Results for crystals that contain barium: density and volume per atom

The table lists 13 crystals that contain barium with their density and volume per atom. We calculated these values with SevenNet-0, using SevenNet. The calculations do not produce the mean atomic mass. We obtain it from the formula of each crystal.

```
crystal,structure,density (g/cm³),volume per atom (Å³),mean atomic mass (u)
BaTi2SnO7,Imma,5.5,12.8,42.16
Ba2CaZr3O9,P-3m1,5.4,15.1,48.83
Ba3Al2SnO8,Cm,5.9,14.4,50.90
Ba2ZrTiO6,Fm-3m,6.0,14.2,50.97
Ba3GaPO7,P6_3mc,4.6,18.7,52.06
Ba2CeZrO6,P4/mmm,6.0,16.6,60.20
BaCaHf2O6,I-42m,7.5,14.0,63.04
BaSn2PbO6,P4/nbm,7.8,14.4,67.79
Ba3SrBi2O9,P-3m1,6.7,17.5,70.77
BaFe2AsP,I4mm,6.2,19.1,70.98
Ba4SrO5,I4/mmm,5.6,21.3,71.69
BaAg2SnS4,I222,4.8,26.1,75.00
BaS,rock salt,4.2,33.7,84.70
```

In most cases, the crystals with a larger volume per atom also have a higher mean atomic mass. The trend does not hold for Ba2CaZr3O9 and BaCaHf2O6. Ba2CaZr3O9 has a volume per atom of 15.1 Å³, which is larger than the 14.0 Å³ of BaCaHf2O6. Its mean atomic mass of 48.83 u is still lower than the 63.04 u of BaCaHf2O6. The comparison of Ba3GaPO7 with BaSn2PbO6 gives another counterexample. For Ba3GaPO7, the volume per atom is 18.7 Å³, and for BaSn2PbO6, it is 14.4 Å³. Despite the larger volume per atom, Ba3GaPO7 has a mean atomic mass of 52.06 u, which is lower than the 67.79 u of BaSn2PbO6. We separate the 10 crystals that contain oxygen from the rest. Their mean volume per atom is 15.9 Å³, against 26.3 Å³ for the others.